# Table of change in volume per atom, density of states near the Fermi level and distance to the site's neighbours for point defects in crystals that contain titanium

For 17 point defects in crystals that contain titanium, I ran PBEsol calculations in VASP and collected the change in volume per atom, density of states near the Fermi level and distance to the site's neighbours in the table below.

```
crystal     crystal structure                      defect  change in volume (%)  DOS within 0.4 eV of the Fermi level (states/eV per atom)  mean distance to neighbours (Å)
TiMoSi4                  F222   W-doped, cell of 36 atoms                 0.027                                                        0.4                             2.65
Sr2TiRuO6              P4/mmm                     16.7% N                 0.041                                                        0.3                             1.89
TiTaSi4                  Amm2  Al-doped, cell of 30 atoms                 0.104                                                        0.4                             2.57
HfTiCN                    R3m                    12.5% Zr                 0.222                                                        0.3                             2.24
ZrTi2PtSi4                 Pm  Al-doped, cell of 32 atoms                 0.560                                                        0.6                             2.67
TiAu2                  I4/mmm                      20% Ta                 0.718                                                        0.7                             2.81
TiVSi4                 P2_1/m   W-doped, cell of 24 atoms                 0.960                                                        0.5                             2.65
TiN                 rock salt                    6.25% Sc                 1.028                                                        0.4                             2.15
Ti2W5                    Fmmm                    12.5% Zr                 1.042                                                        0.8                             2.77
Zr4HfTi2N7                 Cm                     14.3% C                 1.135                                                        0.3                             2.23
TiNbAlC                 P-3m1  Hf-doped, cell of 32 atoms                 1.211                                                        0.3                             2.20
Zr2HfTi2N5               R-3m                       20% C                 1.324                                                        0.3                             2.16
TiCrP                   P-62m  Nb-doped, cell of 27 atoms                 2.449                                                        0.6                             2.68
TiTa3C4                  C2/m                     6.25% S                 2.806                                                        0.3                             2.42
TiB                      Pnma                    12.5% Hf                 2.967                                                        0.5                             2.43
Ti2AlCu                P4/mmm                      25% Pb                 3.424                                                        1.0                             2.91
TiVO4                    Cmmm                    12.5% Cl                11.907                                                        0.5                             2.37
```

Of all entries, Ti2AlCu with 25% Pb has the largest distance to the site's neighbours (2.91 Å), while the distance to the site's neighbours of Sr2TiRuO6 with 16.7% N is smallest (1.89 Å). There is a tendency for the distance to the site's neighbours to be larger where the density of states near the Fermi level is higher.

An exception to this is TiN with 6.25% Sc compared with TiTa3C4 with 6.25% S. Its density of states near the Fermi level is higher (0.4 states/eV per atom against 0.3 states/eV per atom), and still its distance to the site's neighbours (2.15 Å) is smaller than that of TiTa3C4 with 6.25% S (2.42 Å). Averaged over the 4 entries that contain nitrogen, the distance to the site's neighbours is 2.20 Å. The remaining crystals average 2.54 Å.